The data set contains 12 point defects in crystals that contain beryllium. For each, the gap between filled and empty levels, defect formation energy and maximum shift of a host atom were calculated with PBEsol, using the unnamed code.

| crystal | crystal structure | defect | gap between filled and empty levels (eV) | defect formation energy (eV) | max. shift of a host atom (Å) |
|---|---|---|---|---|---|
| Be4CdSe2S3 | R3m | Se-on-S antisite (site 1 of 3), cell of 40 atoms | 2.12 | 0.5 | 0.087 |
| BeSnAsP | Cc | P vacancy, cell of 31 atoms | 0.00 | 2.0 | 0.466 |
| Zn3Be2SeS4 | R3m | S vacancy (site 4 of 4), cell of 39 atoms | 0.79 | 3.7 | 0.393 |
| BeCu2GeTe4 | I-4 | Ge interstitial, cell of 41 atoms | 0.00 | 1.4 | 1.949 |
| Zn2BeTeSe2 | P3m1 | Te vacancy, cell of 23 atoms | 1.54 | 3.7 | 1.403 |
| BeCdGe2As4 | I-4 | Ge-on-As antisite, cell of 32 atoms | 0.00 | 0.8 | 0.096 |
| BeTe | wurtzite | Be interstitial, cell of 49 atoms | 0.74 | 3.7 | 0.092 |
| KBe2BO3F2 | R32 | F vacancy, cell of 35 atoms | 0.60 | 6.7 | 0.078 |
| BeCd3Se2S2 | Cmm2 | Cd-on-Be antisite, cell of 32 atoms | 1.18 | 0.6 | 0.369 |
| ZnBe2Cd3Te6 | P1 | Zn-on-Cd antisite (site 1 of 3), cell of 36 atoms | 1.37 | -0.1 | 0.151 |
| BeO | P4_2/mnm | Be vacancy, cell of 31 atoms | 0.00 | 9.0 | 0.170 |
| Zn5Be2Se3S4 | R3m | Zn interstitial, cell of 57 atoms | 0.00 | 3.5 | 0.195 |

These data do not suggest a clear dependence of the gap between filled and empty levels on the maximum shift of a host atom. Within the table, the maximum shift of a host atom is largest for the Ge interstitial in BeCu2GeTe4, at 1.949 Å, and smallest for the F vacancy in KBe2BO3F2, at 0.078 Å. All defects in this set are neutral. Their energies refer to exchange of atoms with the pure elements.